### Calculated band gap and effective electron mass of crystals of two elements

We computed the band gap and effective electron mass of 6 crystals of two elements at the PBEsol+D3(BJ) level in GPAW, and the table gathers the values. We used structures that had previously been relaxed with PBE+D3(BJ). Unlike the calculated values, the mean atomic mass comes from the formula rather than from the calculations.

```
crystal   structure  band gap (eV)  electron mass (mₑ)  mean atomic mass (u)
TeF4     P2_12_12_1           3.75                1.16                 40.72
As2S3           P-1           1.43                0.58                 49.20
AlS          P6_3mc           1.31                0.55                 29.52
GaS          P6_3mc           1.44                0.49                 50.89
TeO2           Pbca           1.92                0.47                 53.20
InS          P6_3mc           0.64                0.12                 73.44
```

The effective electron mass is largest for TeF4 (1.16 mₑ) and smallest for InS (0.12 mₑ). As a rule, though not a strict one, the effective electron mass decreases as the mean atomic mass increases.

One exception is given by TeF4 and AlS: the mean atomic mass is higher for TeF4 (40.72 u) than for AlS (29.52 u), while the effective electron mass is larger for TeF4 (1.16 mₑ) than for AlS (0.55 mₑ). For AlS 0.55 mₑ, GaS 0.49 mₑ, InS 0.12 mₑ, which differ only in one element taken further down the same group, each step brings a decrease in the effective electron mass.